## Calculated density, density of states near the Fermi level, formation energy and volume per atom of crystals of space group P-62m

The table lists the density, density of states near the Fermi level, formation energy and volume per atom of 10 crystals of space group P-62m, calculated with r2SCAN+rVV10 in the unnamed code.

| crystal | density (g/cm³) | DOS within 0.2 eV of the Fermi level (states/eV per atom) | formation energy (eV/atom) | volume per atom (Å³) |
|---|---|---|---|---|
| ThNiPb | 12.3 | 0.6 | -0.4024 | 22.4 |
| TaPdSi | 11.7 | 0.8 | -0.5647 | 14.9 |
| NiRu2 | 11.6 | 1.1 | 0.1372 | 12.5 |
| TiIrSi | 10.4 | 0.6 | -1.0416 | 14.3 |
| TiTaSi | 9.1 | 0.8 | -0.6733 | 15.5 |
| HfTiSi | 8.3 | 0.5 | -0.8204 | 17.0 |
| ZrPdSi | 7.6 | 0.4 | -1.0128 | 16.3 |
| TiNbSi | 5.9 | 0.7 | -0.7424 | 15.7 |
| ZrTiSi | 5.3 | 0.6 | -0.8692 | 17.5 |
| Ti5V | 4.9 | 1.4 | 0.0781 | 16.5 |

There is a tendency for the formation energy to be higher in crystals whose density of states near the Fermi level is higher. This does not hold for TiIrSi and HfTiSi: TiIrSi has the higher density of states near the Fermi level of the two, 0.6 states/eV per atom compared with 0.5 states/eV per atom, while its formation energy of -1.0416 eV/atom is lower than the -0.8204 eV/atom of HfTiSi. Averaged over the 7 crystals that contain silicon, the density of states near the Fermi level is 0.6 states/eV per atom, compared with 1.0 states/eV per atom for the remaining crystals.